I calculated the Young's modulus, elastic constant C13 and elastic constant C11 of 8 crystals that contain bromine with PET-OMAD-S+D3(BJ) in UPET, and the table below lists the results.

| crystal | structure | Young's modulus (GPa) | C13 (GPa) | C11 (GPa) |
|---|---|---|---|---|
| WPBr | R3m | 103.7 | 30.4 | 194 |
| Zn2BrN | P3m1 | 37.8 | 17.2 | 140 |
| Zn2PBr | R3m | 46.9 | 14.6 | 107 |
| SrCaPBr | P4/mmm | 75.1 | 13.8 | 84 |
| Rb2GeSnBr6 | P4/mmm | 30.4 | 6.6 | 61 |
| Cs2Sn2Br3Cl3 | P4mm | 27.3 | 6.3 | 61 |
| Mg4AsBr3Cl2 | P-62m | 27.4 | 11.9 | 47 |
| Mg4AsBr5 | P-62m | 21.9 | 12.8 | 41 |

As a rule, a higher elastic constant C11 goes with a higher Young's modulus in this table. Zn2BrN does not fit this: its elastic constant C11 is higher than that of SrCaPBr (140 GPa against 84 GPa), yet its Young's modulus is lower (37.8 GPa against 75.1 GPa).